The table below lists the minimum optical phonon frequency and formation energy of 6 crystals that contain sulfur, all calculated with GAM in VASP 6.6.1.

<table>
<tr><th>crystal</th><th>structure</th><th>min. optical phonon at Γ (cm⁻¹)</th><th>formation energy (eV/atom)</th></tr>
<tr><td>RuS2</td><td>rutile</td><td>33</td><td>0.065</td></tr>
<tr><td>In2CuAgS4</td><td>I-4</td><td>51</td><td>-0.371</td></tr>
<tr><td>LiIn2AgS4</td><td>I-4</td><td>54</td><td>-0.599</td></tr>
<tr><td>Sc2S3</td><td>C2/m</td><td>69</td><td>-1.470</td></tr>
<tr><td>Mg6Se5S</td><td>C2/m</td><td>72</td><td>-0.728</td></tr>
<tr><td>SrCa2S3</td><td>P-3m1</td><td>95</td><td>-1.820</td></tr>
</table>

RuS2 comes out with the highest formation energy, at 0.065 eV/atom, while SrCa2S3 has the lowest formation energy, at -1.820 eV/atom. On the whole, the minimum optical phonon frequency and the formation energy move in opposite directions: a higher minimum optical phonon frequency tends to come with a lower formation energy. Mg6Se5S and Sc2S3 go the other way. Although the minimum optical phonon frequency of Mg6Se5S (72 cm⁻¹) is higher than that of Sc2S3 (69 cm⁻¹), the formation energy of Mg6Se5S (-0.728 eV/atom) is higher than that of Sc2S3 (-1.470 eV/atom).